## On the lattice parameter a, longitudinal speed of sound, bulk modulus and Debye temperature of crystals of space group Amm2 that contain platinum

The lattice parameter a, longitudinal speed of sound, bulk modulus and Debye temperature of 12 crystals of space group Amm2 that contain platinum were calculated with EAM by means of LAMMPS. The values are reported in the table below.

| crystal | a (Å) | longitudinal speed of sound (km/s) | bulk modulus (GPa) | elastic Debye temperature (K) |
|---|---|---|---|---|
| CuAg6Pt7 | 3.9017 | 3.667 | 150 | 235 |
| Fe6Co2NiPt3 | 3.6208 | 4.203 | 168 | 268 |
| Fe4NiCu2Pt | 4.1572 | 4.254 | 139 | 291 |
| Fe3CoNiPt | 3.6348 | 4.299 | 159 | 277 |
| Fe2NiCu4Pt | 4.1822 | 4.306 | 139 | 310 |
| FeNiCu5Pt | 4.1885 | 4.307 | 137 | 318 |
| Fe9NiPdPt | 3.6128 | 4.343 | 137 | 285 |
| Co2Ni2PdPt3 | 2.6626 | 4.448 | 216 | 288 |
| Fe2Ni4PdPt | 3.6007 | 4.589 | 168 | 315 |
| Co2NiPt | 4.1026 | 4.648 | 209 | 311 |
| Co2Ni2Pd3Pt | 2.6678 | 4.694 | 186 | 316 |
| Fe2Co2NiPt | 2.8476 | 4.982 | 199 | 356 |

As a rule, though not without exceptions, the crystals with the higher longitudinal speeds of sound are also those with the higher Debye temperatures. An exception is provided by Co2NiPt and FeNiCu5Pt. The longitudinal speed of sound is higher for Co2NiPt, at 4.648 km/s compared with 4.307 km/s, yet the Debye temperature of Co2NiPt is lower, at 311 K compared with 318 K. Fe9NiPdPt and Fe4NiCu2Pt constitute a further case in which the tendency is not obeyed. Despite the higher longitudinal speed of sound of Fe9NiPdPt (4.343 km/s, as against 4.254 km/s), the Debye temperature calculated for Fe9NiPdPt, 285 K, is lower than the 291 K of Fe4NiCu2Pt.